Point defects in crystals that contain tellurium, calculated density of states near the Fermi level, distance to the site's neighbours and change in volume per atom

For 13 point defects in crystals that contain tellurium, the density of states near the Fermi level, distance to the site's neighbours and change in volume per atom were calculated with PBE+D3(BJ). The calculations were run in VASP, and the results are collected in the table.

```json
[
  {"crystal": "HfTeS", "crystal structure": "P-6m2", "defect": "Se-doped, cell of 24 atoms", "DOS within 0.4 eV of the Fermi level (states/eV per atom)": 0.55, "mean distance to neighbours (Å)": 2.72, "change in volume (%)": 1.090},
  {"crystal": "HfWTe2S2", "crystal structure": "P-6m2", "defect": "As-doped, cell of 24 atoms", "DOS within 0.4 eV of the Fermi level (states/eV per atom)": 0.49, "mean distance to neighbours (Å)": 2.54, "change in volume (%)": -1.672},
  {"crystal": "PdPtTe2", "crystal structure": "R3m", "defect": "S-doped, cell of 28 atoms", "DOS within 0.4 eV of the Fermi level (states/eV per atom)": 0.48, "mean distance to neighbours (Å)": 2.37, "change in volume (%)": -1.748},
  {"crystal": "ZrTe2", "crystal structure": "CdI2 type", "defect": "25% Br, −0.75% biaxial strain in the (0001) plane", "DOS within 0.4 eV of the Fermi level (states/eV per atom)": 0.48, "mean distance to neighbours (Å)": 2.81, "change in volume (%)": 0.757},
  {"crystal": "PtTe", "crystal structure": "R-3m", "defect": "Ga-doped, cell of 28 atoms", "DOS within 0.4 eV of the Fermi level (states/eV per atom)": 0.47, "mean distance to neighbours (Å)": 2.71, "change in volume (%)": 0.157},
  {"crystal": "W4Te5Se3", "crystal structure": "Pm", "defect": "20% Sb", "DOS within 0.4 eV of the Fermi level (states/eV per atom)": 0.38, "mean distance to neighbours (Å)": 2.78, "change in volume (%)": -1.628},
  {"crystal": "Pt4Te3Se5", "crystal structure": "P3m1", "defect": "Bi-doped, cell of 36 atoms", "DOS within 0.4 eV of the Fermi level (states/eV per atom)": 0.35, "mean distance to neighbours (Å)": 2.74, "change in volume (%)": 0.512},
  {"crystal": "PtTe2", "crystal structure": "CdI2 type", "defect": "8.33% Sb", "DOS within 0.4 eV of the Fermi level (states/eV per atom)": 0.34, "mean distance to neighbours (Å)": 2.70, "change in volume (%)": -0.499},
  {"crystal": "InSbTe3", "crystal structure": "R3m", "defect": "16.7% Br", "DOS within 0.4 eV of the Fermi level (states/eV per atom)": 0.31, "mean distance to neighbours (Å)": 3.04, "change in volume (%)": 2.042},
  {"crystal": "Hf4Te3Se3S2", "crystal structure": "P3m1", "defect": "Bi-doped, cell of 36 atoms", "DOS within 0.4 eV of the Fermi level (states/eV per atom)": 0.29, "mean distance to neighbours (Å)": 2.93, "change in volume (%)": 0.217},
  {"crystal": "TaMo3Te2S6", "crystal structure": "P-6m2", "defect": "Sb-doped, cell of 36 atoms", "DOS within 0.4 eV of the Fermi level (states/eV per atom)": 0.28, "mean distance to neighbours (Å)": 2.79, "change in volume (%)": -0.395},
  {"crystal": "PtTeS", "crystal structure": "P3m1", "defect": "P-doped, cell of 27 atoms", "DOS within 0.4 eV of the Fermi level (states/eV per atom)": 0.26, "mean distance to neighbours (Å)": 2.46, "change in volume (%)": -0.295},
  {"crystal": "HfTeSe", "crystal structure": "P3m1", "defect": "As-doped, cell of 27 atoms", "DOS within 0.4 eV of the Fermi level (states/eV per atom)": 0.22, "mean distance to neighbours (Å)": 2.62, "change in volume (%)": -0.448}
]
```

The largest distance to the site's neighbours in the table is found for InSbTe3 with 16.7% Br (3.04 Å), the smallest for S-doped PdPtTe2 (2.37 Å). Crystals with a larger change in volume per atom tend to have a larger distance to the site's neighbours as well. This does not hold for every pair. P-doped PtTeS has a larger change in volume per atom than W4Te5Se3 with 20% Sb (-0.295 % against -1.628 %), but a smaller distance to the site's neighbours (2.46 Å against 2.78 Å). Among the listed crystals, 5 contain platinum. Their mean distance to the site's neighbours is 2.60 Å, against 2.78 Å for the others.